For 8 crystals that contain tungsten, the table reports the Young's modulus, Poisson's ratio and mean nearest-neighbour distance, computed at the PET-MAD-S 1.6 level in UPET.

| crystal | Young's modulus (GPa) | Poisson's ratio | mean nearest-neighbour distance (Å) |
|---|---|---|---|
| RuWC2 (P3m1) | 48.5 | 0.4689 | 1.9856 |
| NbWCO (Pmma) | 228.0 | 0.3424 | 2.1209 |
| Zr2W3N5 (P-6m2) | 378.1 | 0.2547 | 2.1909 |
| HfW2MoN4 (P-3m1) | 471.6 | 0.2484 | 2.1965 |
| Al5AgWMo (P4/mmm) | 228.0 | 0.2350 | 2.7151 |
| TiW3Ge8 (Pm) | 250.8 | 0.2258 | 2.5953 |
| W2Si3Ge (Amm2) | 383.0 | 0.1708 | 2.6041 |
| WMo3Si8 (Immm) | 410.4 | 0.1453 | 2.5755 |

The Poisson's ratio and the mean nearest-neighbour distance broadly move in opposite directions: where the Poisson's ratio is higher, the mean nearest-neighbour distance is usually smaller. One case that departs from this is Al5AgWMo, whose Poisson's ratio of 0.2350 exceeds the 0.1453 of WMo3Si8, while its mean nearest-neighbour distance of 2.7151 Å is larger than the 2.5755 Å of WMo3Si8. Within the table, the mean nearest-neighbour distance is largest for Al5AgWMo, at 2.7151 Å, and smallest for RuWC2, at 1.9856 Å. These calculations do not indicate which of the crystals can actually be made. Some of the entries exist only on paper.